The maximum zone-centre phonon frequency without LO shift and elastic constant C13 were calculated for 7 crystals that contain bromine. The method is PET-OMat-S. The program is UPET.

```
crystal,structure,"max. phonon at Γ, no LO shift (cm⁻¹)",C13 (GPa)
K3BaSe2Br,P4/mmm,125.0,6.22
Li4BrCl3,R-3m,382.2,13.32
KYBr2Cl2,R3m,234.3,14.42
In3BrCl2,P-6m2,151.2,15.76
MgCuBiBr,P4/mmm,194.3,19.42
Cu2IBr,R3m,152.8,28.97
CrCuAsBr,R3m,276.6,41.15
```

The largest value of the maximum zone-centre phonon frequency without LO shift is 382.2 cm⁻¹, for Li4BrCl3. The smallest is 125.0 cm⁻¹, for K3BaSe2Br. Knowing the elastic constant C13 does not help to predict the maximum zone-centre phonon frequency without LO shift in this set.